This section reports the work function and net spin moment per atom of 12 films with (001) faces. The values were calculated with GPAW 26.7.0, using LDA. The geometries were taken from an earlier relaxation with PBEsol.

```
crystal,crystal structure,film,work function (eV),net moment per atom (μB)
CoRu(001),–,"8 Å, Ru at the surface",5.645,0.883
Co3Cu(001),–,"8 Å, Cu at the surface",5.295,1.201
FeCo(001),–,"8 Å, Fe at the surface",5.204,2.147
Fe(001),fcc,3.4 Å,5.089,2.607
MnAlGe(001),P4/nmm,11.7 Å,4.732,0.658
MnZn2Se3(001),–,"8 Å, Zn at the surface",4.701,0.687
MnSe(001),–,"8 Å, Mn at the surface",4.596,2.252
MgMn2CdGe2(001),–,"13 Å, Cd at the surface",4.378,0.639
Co2Cu3(001),Immm,6.3 Å,4.019,0.735
V(001),bcc,5.9 Å,4.001,0.270
MgMnGe(001),–,"13 Å, Mg at the surface",3.698,0.601
Ti3O5(001),–,"10 Å, Ti at the surface",3.559,0.000
```

The net spin moments per atom roughly follow the work functions, with the larger net spin moments per atom found mostly among the crystals of larger work function. This does not hold for CoRu(001) compared with Fe(001). With a larger work function, 5.645 eV versus 5.089 eV, CoRu(001) nonetheless has a smaller net spin moment per atom, 0.883 μB versus 2.607 μB. The smallest net spin moment per atom was calculated for Ti3O5(001), 0.000 μB, whereas Fe(001) reaches the largest net spin moment per atom in the set, 2.607 μB.